## Crystals that contain phosphorus: calculated Young's modulus and band gap

The table below lists the Young's modulus and band gap of 8 crystals that contain phosphorus. All values were calculated with GFN1-xTB in tblite 0.8.0.

| crystal | structure | Young's modulus (GPa) | band gap (eV) |
|---|---|---|---|
| B4P3N | Pm-3m | 323.77 | 0.0 |
| GaB3P4 | P-43m | 195.10 | 0.2 |
| AlB5P6 | P-6m2 | 61.98 | 0.0 |
| B6PN5 | P-6m2 | 141.83 | 0.0 |
| B2PN | Ima2 | 414.66 | 1.6 |
| AlB3P4 | P-4m2 | 202.83 | 1.1 |
| B4P3N | P-43m | 376.82 | 2.0 |
| B4SbP3 | Amm2 | 272.46 | 1.0 |

There is a general tendency for the Young's modulus to be higher where the band gap is larger. The trend does not hold for GaB3P4 and B4P3N (Pm-3m). Although the band gap of GaB3P4 is larger (0.2 eV compared with 0.0 eV), its Young's modulus of 195.10 GPa is lower than the 323.77 GPa of B4P3N (Pm-3m). Of the crystals in the table, B2PN has the highest Young's modulus, 414.66 GPa, and AlB5P6 has the lowest, 61.98 GPa. Of the crystals in the table, 4 contain nitrogen. Their mean Young's modulus is 314.27 GPa, whereas the remaining crystals have a mean of 183.09 GPa.